## Crystals of space group I-42m: calculated volume per atom and density

The following data cover 9 crystals of space group I-42m. For each crystal they give the volume per atom and density, calculated with PET-OMat-S in UPET.

```
crystal     volume per atom (Å³)  density (g/cm³)
Li3SbTe4                  32.956            4.113
Li2CdSnSe4                26.897            4.328
CoCu2GeS4                 18.512            4.338
MgIn2Se4                  29.619            4.564
NiCu2SnS4                 19.275            4.660
CoCu2SnSe4                23.223            5.547
Ga2TlCuTe4                34.036            5.597
MnCu2SnTe4                29.713            5.667
MgGePb2N4                 16.024            7.349
```

The table shows no clear relation between the density and the volume per atom. Two quantities fix the density: mean atomic mass and volume per atom. The density is the first divided by the second. For mass in u and volume in Å³, the factor 1.6605 gives g/cm³. A similar density does not imply a similar volume per atom. Li2CdSnSe4 and CoCu2GeS4 have densities of 4.328 g/cm³ and 4.338 g/cm³ but volumes per atom of 26.897 Å³ and 18.512 Å³. At 7.349 g/cm³, the density of MgGePb2N4 is the highest in the set. At 4.113 g/cm³, that of Li3SbTe4 is the lowest.